### Computed minimum direct gap and electron affinity of films that contain mercury

For 7 films that contain mercury, the table gives the minimum direct gap and electron affinity that SIESTA yields at the WC level. We take the crystal structures as relaxed with PBEsol and do not relax them again.

```
crystal           crystal structure    film  minimum direct gap (eV)  electron affinity (eV)
ZnCdHgTe3(010)                 Imm2   4.5 Å                    1.971                    3.25
CdHgTeS(11-20)                 P3m1   6.5 Å                    1.715                    3.65
Hg5SeS4(100)                  I-4m2   4.2 Å                    1.532                    3.99
HgSe(110)               zinc blende   6.6 Å                    0.972                    4.35
ZnHg3Te2Se2(010)                 Cm  10.9 Å                    0.868                    4.18
HgS(110)                zinc blende  10.4 Å                    0.774                    4.54
ZrHgS3(11-20)                  R-3c   6.6 Å                    0.747                    5.24
```

Crystals with a larger electron affinity mostly have a smaller minimum direct gap. An exception is HgSe(110), whose electron affinity of 4.35 eV is larger than that of ZnHg3Te2Se2(010) (4.18 eV), while its minimum direct gap, 0.972 eV, is larger than that of ZnHg3Te2Se2(010), 0.868 eV.